## Elastic constant C13 and shear modulus computed for a set of crystals of space group P-3m1

Using PBEsol in VASP, we computed the elastic constant C13 and shear modulus of 9 crystals of space group P-3m1. The table summarizes these results.

```
crystal     C13 (GPa)  shear modulus (GPa)
Y3Si2I          31.61                 26.4
CrMoC2         224.64                242.0
Sr3HfTi2O9     113.75                109.5
Ti2InN3        146.75                139.7
Sn3TeSe2        40.57                 30.6
MgZn2S3         54.10                 51.5
Ce2ZrS6         80.50                 24.7
Gd2SeO2         73.87                 61.6
CdAg2S2         68.05                 11.4
```

The elastic constant C13 spans from 31.61 GPa for Y3Si2I to 224.64 GPa for CrMoC2. In most cases, the crystals with a higher elastic constant C13 also have a higher shear modulus. An exception appears for Ce2ZrS6 and MgZn2S3. Their elastic constants C13 are 80.50 GPa and 54.10 GPa, so the elastic constant C13 of Ce2ZrS6 is higher. Their shear moduli are 24.7 GPa and 51.5 GPa, so the shear modulus of Ce2ZrS6 is lower.